**Calculated minimum direct gap, electron affinity and surface energy for films that contain silicon**

The 10 films that contain silicon in the table below are compared by their minimum direct gap, electron affinity and surface energy. Every entry is a calculated value, obtained with r2SCAN as implemented in GPAW.

\begin{tabular}{lrrrrr}
\hline
crystal & crystal structure & film & minimum direct gap (eV) & electron affinity (eV) & surface energy (J/m²) \\
\hline
K2SiF6(110) & Fm-3m & 8.6 Å & 7.9 & 0.9 & 0.2 \\
NaLiSiH6(110) & F-43m & 10.0 Å & 2.3 & 2.7 & 0.4 \\
BeSiAs2(110) & I-42d & 3.8 Å & 1.7 & 4.3 & 0.8 \\
Si2GeC(110) & I-42d & 3.5 Å & 1.3 & 4.2 & 1.0 \\
MgSiO3(11-20) & R3c & 7.3 Å & 4.5 & 2.5 & 1.2 \\
SnSiO4(100) & Pmn2\_1 & 8.9 Å & 1.1 & 5.6 & 1.4 \\
TiSiC2(11-20) & P3m1 & 6.5 Å & 1.0 & 3.3 & 2.0 \\
SiO2(110) & I-42d & 10.6 Å & 4.5 & 4.0 & 2.1 \\
Si2GeC5(010) & Cm & 6.0 Å & 0.7 & 4.7 & 2.3 \\
TiSi3C4(11-20) & P3m1 & 7.8 Å & 1.0 & 3.8 & 2.4 \\
\hline
\end{tabular}

Among these crystals, TiSi3C4(11-20) has the highest surface energy, at 2.4 J/m², and K2SiF6(110) the lowest, at 0.2 J/m². A larger minimum direct gap usually goes along with a lower surface energy, although the pattern is not strict. The trend fails for SiO2(110) against Si2GeC(110): SiO2(110) leads in minimum direct gap (4.5 eV against 1.3 eV), but its surface energy is higher (2.1 J/m² against 1.0 J/m²).